Maximum atomic spin moment and band gap of sheets that contain tellurium

Listed: maximum atomic spin moment and band gap of 9 sheets that contain tellurium, computed with LDA in CP2K 2026.2. Prior to these calculations, all structures had been relaxed with PBE+D3(BJ).

```
crystal                        form  max. spin moment of an atom (μB)  band gap (eV)
MnBiSbTe4              single layer                              4.56           0.52
MnBi2Te4    turned 180°, Te over Bi                              4.58           0.47
CrSiTe3                single layer                              3.48           0.46
CrGeTe3                    2 layers                              3.46           0.28
CrMoGe2Te6                 2 layers                              0.00           0.00
VTe2                       2 layers                              0.02           0.00
MnInBiTe4              single layer                              4.53           0.00
VTeSe                      4 layers                              1.05           0.00
Mn4TeSe3               single layer                              1.71           0.00
```

A larger band gap mostly goes with a larger maximum atomic spin moment here. Compare CrGeTe3 (band gap 0.28 eV, maximum atomic spin moment 3.46 μB) with MnInBiTe4 (band gap 0.00 eV, maximum atomic spin moment 4.53 μB). CrGeTe3 has the larger band gap, yet the smaller maximum atomic spin moment.

At 4.58 μB, the maximum atomic spin moment of MnBi2Te4 is the largest in the table. The smallest is that of CrMoGe2Te6, at 0.00 μB. The mean maximum atomic spin moment is 4.56 μB for the 3 crystals that contain bismuth and 1.62 μB for all others.